**A comparison of transverse speed of sound, longitudinal speed of sound and formation energy across crystals that contain potassium**

For this report I calculated the transverse speed of sound, longitudinal speed of sound and formation energy of 7 crystals that contain potassium, using PBEsol in GPAW, and the results are gathered in the table below.

```
crystal    structure  transverse speed of sound (km/s)  longitudinal speed of sound (km/s)  formation energy (eV/atom)
K2AgBr3        P-3m1                             1.291                                2.89                      -1.344
KLiS        P6_3/mmc                             3.284                                5.43                      -1.202
K2Na2AsCl     Pmn2_1                             1.714                                3.16                      -0.830
K2Na2PCl      Pmn2_1                             2.016                                3.69                      -0.792
KIrS2          P-3m1                             2.599                                4.65                      -0.771
K2AlInTe4      I-42m                             1.625                                2.80                      -0.714
KAl2TlH8        Cmmm                             2.419                                4.08                      -0.044
```

The data suggest that the longitudinal speed of sound tends to increase with the transverse speed of sound, even if not every crystal follows this. K2AlInTe4 goes against this. Its transverse speed of sound is higher than that of K2AgBr3 (1.625 km/s against 1.291 km/s), yet its longitudinal speed of sound is lower (2.80 km/s against 2.89 km/s). Calculations of this kind do not show whether all of these crystals can actually be made, and some of them exist only on paper.